For 14 films with (100) faces, the density of states near the Fermi level, work function and surface energy were calculated with PBE, using GPAW. The results are given in the following table.

```
crystal         crystal structure    film  DOS within 0.2 eV of the Fermi level (states/eV per atom)  work function (eV)  surface energy (J/m²)
FeCo(100)                    C2/m  16.9 Å                                                       0.88                4.04                    2.5
Zr3Si2(100)                P4/mbm   3.6 Å                                                       1.23                3.63                    2.3
Ni3Mo(100)                   Pmmn   8.5 Å                                                       0.96                5.00                    2.2
MgW(100)                     Cmmm   6.7 Å                                                       1.03                3.63                    1.8
Co2SiGe(100)                 C2/m   5.8 Å                                                       0.79                4.43                    1.7
Ti2Si3Ge(100)                  C2   8.5 Å                                                       0.49                4.21                    1.7
ZrTiSi3Ge(100)                 C2   8.7 Å                                                       0.47                4.03                    1.5
Ti2SiC(100)                P2_1/m  14.0 Å                                                       0.65                3.52                    1.4
MgMnGe(100)                P4/nmm   5.8 Å                                                       0.67                4.08                    1.3
HfGaNi2As(100)               I4mm   7.6 Å                                                       0.69                3.95                    1.2
MnFeGe4(100)                 I422   5.9 Å                                                       0.63                4.25                    1.2
LiAl3(100)                 I4/mmm  12.1 Å                                                       0.36                4.07                    0.9
Cu2AuSn(100)                 Ama2   8.9 Å                                                       0.30                4.55                    0.7
VO2(100)                   rutile   4.6 Å                                                       0.42                5.54                    0.6
```

- As a tendency, the crystals whose density of states near the Fermi level is higher also show a higher surface energy.
- One departure from this concerns HfGaNi2As(100) and Ti2Si3Ge(100). Although the density of states near the Fermi level of HfGaNi2As(100) is higher, at 0.69 states/eV per atom against 0.49 states/eV per atom, its surface energy is lower, at 1.2 J/m² against 1.7 J/m².
- The density of states near the Fermi level ranges from 0.30 states/eV per atom for Cu2AuSn(100) to 1.23 states/eV per atom for Zr3Si2(100).